**Computed lattice parameter a, band gap, formation energy and maximum zone-centre phonon frequency without LO shift for crystals with the half-Heusler structure that contain oxygen**

For 6 crystals with the half-Heusler structure that contain oxygen, we calculated the lattice parameter a, band gap, formation energy and maximum zone-centre phonon frequency without LO shift. The calculations used PBE and were carried out in GPAW 26.7.0. A known trait of PBE is that its band gaps are usually smaller than measured ones.

| crystal | a (Å) | band gap (eV) | formation energy (eV/atom) | max. phonon at Γ, no LO shift (cm⁻¹) |
|---|---|---|---|---|
| NaAgO | 5.699 | 0.00 | -0.50 | 222.7 |
| MoSO | 5.525 | 0.32 | -0.61 | 386.1 |
| CeTeO | 6.736 | 0.65 | -1.21 | 175.6 |
| CeSeO | 6.328 | 0.89 | -1.84 | 217.0 |
| CeSO | 6.110 | 1.07 | -2.16 | 309.9 |
| ZrSO | 5.771 | 1.16 | -1.84 | 361.1 |

Of all the crystals here, NaAgO has the highest formation energy, at -0.50 eV/atom. CeSO has the lowest, at -2.16 eV/atom. In most cases, the crystals with the larger band gap show the lower formation energy.

ZrSO and CeSO go against this tendency. ZrSO has the larger band gap, 1.16 eV against 1.07 eV. Yet its formation energy is higher, -1.84 eV/atom against -2.16 eV/atom. The 3 crystals that contain cerium have a mean formation energy of -1.74 eV/atom. The others average -0.98 eV/atom.